This table collects calculated band gap, surface energy, ionisation energy and electron affinity for 11 films that contain arsenic, obtained with PBE in VASP.

```json
[
  {"crystal": "CuAsS(010)", "crystal structure": "Pnma", "film": "3.8 Å", "band gap (eV)": 0.000, "surface energy (J/m²)": 0.3, "ionisation energy (eV)": 5.037, "electron affinity (eV)": 4.917},
  {"crystal": "Al3Ga2As5(100)", "crystal structure": "Imm2", "film": "6.1 Å", "band gap (eV)": 0.342, "surface energy (J/m²)": 0.7, "ionisation energy (eV)": 5.221, "electron affinity (eV)": 4.880},
  {"crystal": "AlIn4As4P(11-20)", "crystal structure": "R3m", "film": "6.4 Å", "band gap (eV)": 0.584, "surface energy (J/m²)": 0.5, "ionisation energy (eV)": 5.077, "electron affinity (eV)": 4.493},
  {"crystal": "GaInAs2(100)", "crystal structure": "C2", "film": "14.8 Å", "band gap (eV)": 0.541, "surface energy (J/m²)": 0.5, "ionisation energy (eV)": 4.868, "electron affinity (eV)": 4.327},
  {"crystal": "In4CdAs4S(11-20)", "crystal structure": "R3m", "film": "6.5 Å", "band gap (eV)": 0.741, "surface energy (J/m²)": 0.4, "ionisation energy (eV)": 5.030, "electron affinity (eV)": 4.289},
  {"crystal": "Al2AsP(11-20)", "crystal structure": "R3m", "film": "7.9 Å", "band gap (eV)": 1.281, "surface energy (J/m²)": 0.8, "ionisation energy (eV)": 5.545, "electron affinity (eV)": 4.264},
  {"crystal": "Al4SbAs2P(11-20)", "crystal structure": "R3m", "film": "8.2 Å", "band gap (eV)": 0.962, "surface energy (J/m²)": 0.6, "ionisation energy (eV)": 5.161, "electron affinity (eV)": 4.199},
  {"crystal": "In3As2P(11-20)", "crystal structure": "P3m1", "film": "8.6 Å", "band gap (eV)": 0.917, "surface energy (J/m²)": 0.5, "ionisation energy (eV)": 5.011, "electron affinity (eV)": 4.094},
  {"crystal": "Ga2InBiAs2(11-20)", "crystal structure": "P3m1", "film": "8.6 Å", "band gap (eV)": 0.533, "surface energy (J/m²)": 0.3, "ionisation energy (eV)": 4.518, "electron affinity (eV)": 3.985},
  {"crystal": "AlAs(11-20)", "crystal structure": "wurtzite", "film": "12.1 Å", "band gap (eV)": 1.567, "surface energy (J/m²)": 0.6, "ionisation energy (eV)": 5.388, "electron affinity (eV)": 3.821},
  {"crystal": "AlGa3Sb2As2(11-20)", "crystal structure": "P3m1", "film": "4.2 Å", "band gap (eV)": 1.571, "surface energy (J/m²)": 0.4, "ionisation energy (eV)": 5.294, "electron affinity (eV)": 3.723}
]
```

The largest band gap in the table belongs to AlGa3Sb2As2(11-20) (1.571 eV), the smallest to CuAsS(010) (0.000 eV). The band gap generally runs against the electron affinity: a larger electron affinity mostly comes with a smaller band gap. The tendency does not hold for In4CdAs4S(11-20) and Ga2InBiAs2(11-20). With 4.289 eV against 3.985 eV, In4CdAs4S(11-20) leads in electron affinity, while its band gap of 0.741 eV is larger than the 0.533 eV of Ga2InBiAs2(11-20). Averaged over the 6 crystals that contain aluminium, the band gap is 1.051 eV, compared with 0.546 eV for the rest.